**Results for films that contain oxygen: band gap, ionisation energy and electron affinity**

For 13 films that contain oxygen, the band gap, ionisation energy and electron affinity were calculated with HSE06@PBE, using GPAW, and are summarised in the table. Relaxation of the structures had been carried out beforehand with LDA.

| crystal | crystal structure | film | band gap (eV) | ionisation energy (eV) | electron affinity (eV) |
|---|---|---|---|---|---|
| CsKO(110) | half-Heusler | 11.7 Å | 2.3 | 3.34 | 1.0 |
| MgSiO3(11-20) | R-3 | 7.1 Å | 5.4 | 7.99 | 2.6 |
| LiNb2HO6(0001) | – | 9 Å, H at the surface | 5.3 | 9.05 | 3.8 |
| MgZn3O4(11-20) | P3m1 | 6.4 Å | 3.6 | 7.30 | 3.7 |
| CaHfO2F2(11-20) | R3m | 7.3 Å | 6.2 | 7.25 | 1.0 |
| Ag6SO2(111) | – | 8 Å, S at the surface | 2.1 | 6.33 | 4.2 |
| SnSiO4(010) | Cmmm | 9.6 Å | 3.2 | 8.26 | 5.0 |
| HfSiO4(010) | Cmmm | 9.7 Å | 3.1 | 8.05 | 5.0 |
| LaYO3(010) | P2_1/m | 3.7 Å | 4.5 | 5.73 | 1.2 |
| MgO(110) | zinc blende | 8.0 Å | 4.5 | 6.79 | 2.3 |
| GeO2(0001) | P3_121 | 7.5 Å | 4.8 | 9.56 | 4.8 |
| MgZn2O3(11-20) | P3m1 | 9.6 Å | 3.4 | 7.07 | 3.6 |
| ZrO2(100) | P4_2/nmc | 5.3 Å | 4.3 | 5.70 | 1.4 |

Crystals with a higher ionisation energy tend to have a larger electron affinity as well, though not without exceptions. The tendency does not hold for MgSiO3(11-20) compared with Ag6SO2(111). With ionisation energy values of 7.99 eV and 6.33 eV, their electron affinities are 2.6 eV and 4.2 eV, so the electron affinity of MgSiO3(11-20) is smaller. Of the crystals listed, GeO2(0001) has the highest ionisation energy, at 9.56 eV, and CsKO(110) the lowest, at 3.34 eV.